# The maximum atomic spin moments of crystals that contain nickel

The table lists the maximum atomic spin moments of 11 crystals that contain nickel, calculated with r2SCAN in VASP 6.6.1. All crystal structures had first been relaxed with PBE+U, and the calculations start from these. The mean atomic mass is simply worked out from the formula, not obtained from the calculations.

```json
[
  {"crystal": "Sr2InNiO5 (Ima2)", "max. spin moment of an atom (μB)": 1.2, "mean atomic mass (u)": 47.6},
  {"crystal": "RbNiMo2O7 (P2/c)", "max. spin moment of an atom (μB)": 1.7, "mean atomic mass (u)": 40.7},
  {"crystal": "Ni2CuP2O8 (P2_1/c)", "max. spin moment of an atom (μB)": 1.7, "mean atomic mass (u)": 28.5},
  {"crystal": "Mg4Ni6O13 (Fmm2)", "max. spin moment of an atom (μB)": 1.9, "mean atomic mass (u)": 28.6},
  {"crystal": "MnTlNiF6 (Imma)", "max. spin moment of an atom (μB)": 3.8, "mean atomic mass (u)": 48.0},
  {"crystal": "K2NiS2O6 (R-3m)", "max. spin moment of an atom (μB)": 1.7, "mean atomic mass (u)": 27.0},
  {"crystal": "RbNiRe2O8 (P-3)", "max. spin moment of an atom (μB)": 1.4, "mean atomic mass (u)": 53.7},
  {"crystal": "Hf2TlNiF11 (P-1)", "max. spin moment of an atom (μB)": 1.8, "mean atomic mass (u)": 55.3},
  {"crystal": "LiNiAg2O3 (P1)", "max. spin moment of an atom (μB)": 0.7, "mean atomic mass (u)": 47.1},
  {"crystal": "CoNiF4 (I4/mcm)", "max. spin moment of an atom (μB)": 2.8, "mean atomic mass (u)": 32.3},
  {"crystal": "RbNiSbO4 (R-3)", "max. spin moment of an atom (μB)": 1.7, "mean atomic mass (u)": 47.1}
]
```

In this table, the mean atomic mass and the maximum atomic spin moment show no clear relation to each other.